### Summary of effective hole mass, mean nearest-neighbour distance and density for crystals that contain germanium

Below are the effective hole mass, mean nearest-neighbour distance and density of 14 crystals that contain germanium, as calculated using PBE in VASP. Mean atomic masses are taken from the formulae rather than from the calculations.

| crystal | hole mass (mₑ) | mean atomic mass (u) | mean nearest-neighbour distance (Å) | density (g/cm³) |
|---|---|---|---|---|
| SiGeO4 (I4_1md) | 1.31 | 27.5 | 1.8010 | 5.1 |
| HfGe2SnO8 (I-4m2) | 2.63 | 47.5 | 1.8272 | 6.6 |
| HfGe3O8 (Pmmm) | 1.70 | 43.7 | 1.9314 | 6.9 |
| HfGe3O8 (C2/m) | 1.57 | 43.7 | 1.9334 | 6.9 |
| HfGe3O8 (Cmmm) | 1.65 | 43.7 | 1.9346 | 6.9 |
| KAlGeO4 (P6_3) | 2.38 | 29.0 | 1.9350 | 3.0 |
| HfGe3O8 (P2/m) | 1.60 | 43.7 | 1.9388 | 6.9 |
| Si2GeSn3C6 (Cm) | 0.36 | 46.4 | 1.9747 | 5.6 |
| ZrTiGeO6 (P3m1) | 0.96 | 34.2 | 2.0391 | 5.6 |
| Ge3SnBi4O14 (R-3m) | 2.47 | 63.5 | 2.0422 | 8.2 |
| CsGeCl3 (R3m) | 0.28 | 62.4 | 2.7031 | 3.1 |
| Y2GeS4 (I-4m2) | 0.62 | 54.1 | 2.7148 | 3.8 |
| GeSn2Te2Se (P3m1) | 0.15 | 107.4 | 2.9471 | 6.0 |
| GeTe (rock salt) | 0.03 | 100.1 | 3.0072 | 6.1 |

HfGe2SnO8 shows the largest effective hole mass in the table, at 2.63 mₑ, whilst GeTe shows the smallest, at 0.03 mₑ. On the whole, crystals with a larger mean nearest-neighbour distance have a smaller effective hole mass. This does not hold for every pair. Ge3SnBi4O14 has the larger mean nearest-neighbour distance (2.0422 Å against 1.8010 Å for SiGeO4), yet its effective hole mass is larger: 2.47 mₑ against 1.31 mₑ. These results say nothing about whether every crystal listed can be synthesised. Some are known only from calculation.